For 11 films that contain aluminium, we collect here the band gap, electron affinity and ionisation energy as calculated with PBE0@PBE using GPAW 26.7.0. Before these calculations, all structures were relaxed with PBEsol.

| crystal | crystal structure | film | band gap (eV) | electron affinity (eV) | ionisation energy (eV) |
|---|---|---|---|---|---|
| GaAl3N4(100) | Pmn2_1 | 6.3 Å | 4.531 | 2.6 | 7.145 |
| AlGaIn3As5(010) | Cm | 6.3 Å | 1.505 | 4.2 | 5.712 |
| GaAlN2(11-20) | R3m | 6.3 Å | 3.981 | 3.1 | 7.050 |
| AlGaIn2As3P(010) | Cm | 6.2 Å | 1.633 | 4.2 | 5.849 |
| Ga3AlN4(11-20) | P3m1 | 6.3 Å | 4.040 | 3.1 | 7.132 |
| AlGaInN3(001) | P2_1 | 9.8 Å | 3.482 | 3.9 | 7.350 |
| Al2GaAs3(11-20) | P3m1 | 4.0 Å | 3.160 | 3.1 | 6.252 |
| LiAlO2(001) | P4_12_12 | 4.7 Å | 5.871 | 1.9 | 7.748 |
| AlGaB2N4(11-20) | P3m1 | 7.2 Å | 4.151 | 2.1 | 6.286 |
| Al4AsP3(010) | Cm | 3.9 Å | 3.584 | 3.2 | 6.758 |
| AlN(110) | rock salt | 5.7 Å | 2.751 | 3.2 | 5.920 |

There is a general trend for the electron affinity to be smaller where the band gap is larger. Al4AsP3(010) does not fit this tendency: its band gap is larger than that of Al2GaAs3(11-20) (3.584 eV against 3.160 eV), yet its electron affinity is larger (3.2 eV against 3.1 eV). Splitting the table helps here: the 3 crystals that contain indium average 4.1 eV in electron affinity, the remaining ones 2.8 eV.